Results for crystals that contain tellurium: bulk modulus, elastic constant C44 and longitudinal speed of sound

The table below lists the bulk modulus, elastic constant C44 and longitudinal speed of sound of 8 crystals that contain tellurium, which we calculate with PET-OMat-S in UPET.

```
crystal             bulk modulus (GPa)  C44 (GPa)  longitudinal speed of sound (km/s)
Li12MoTeN8 (P-4m2)                78.2         65                                 7.4
Ge2SnTe2Se (P-3m1)                45.7         43                                 3.7
MnCuAgSiTe4 (I-4)                 45.3         23                                 3.5
GaAuTe2 (R3m)                     41.5         12                                 2.9
Mg2ZnTe2S (P3m1)                  39.0         12                                 3.9
MgCd4Te4Se (R3m)                  36.0         11                                 3.2
MgCd3Te4 (P-43m)                  34.9         18                                 3.2
K6ZnTe4 (P6_3mc)                  15.3          7                                 2.8
```

- Where the elastic constant C44 is higher, the longitudinal speed of sound is mostly higher too.
- The tendency does not hold for MnCuAgSiTe4 and Mg2ZnTe2S. With 23 GPa against 12 GPa, MnCuAgSiTe4 has the higher elastic constant C44, yet its longitudinal speed of sound is lower: 3.5 km/s against 3.9 km/s.
- Li12MoTeN8 has the highest longitudinal speed of sound in the table, 7.4 km/s, and K6ZnTe4 has the lowest, 2.8 km/s.